Table of band gap and mean nearest-neighbour distance for sheets that contain zinc

Listed here are 8 sheets that contain zinc with their band gap and mean nearest-neighbour distance. I obtained every value from PBE+D3(BJ) calculations run in GPAW.

```
crystal                          form  band gap (eV)  mean nearest-neighbour distance (Å)
MnZnPCl                      2 layers          0.000                                 2.36
ZnSiCS                   single layer          0.000                                 1.96
Zn2NCl                       4 layers          0.000                                 2.05
ZnAl2S4   parallel, S over a deeper S          0.000                                 2.28
MgZnAsCl                     2 layers          0.000                                 2.46
ZnSnTe2       turned 180°, Te over Te          0.299                                 2.71
Zn2PI                    single layer          1.182                                 2.41
ZnPbTe2                  single layer          1.394                                 2.76
```

ZnPbTe2 has the largest mean nearest-neighbour distance in the table, at 2.76 Å, and ZnSiCS the smallest, at 1.96 Å. As a rule, a larger band gap goes with a larger mean nearest-neighbour distance in this table, with some exceptions. Zn2PI and MgZnAsCl go against this: Zn2PI has the larger band gap of the two (1.182 eV against 0.000 eV), yet its mean nearest-neighbour distance is smaller (2.41 Å against 2.46 Å).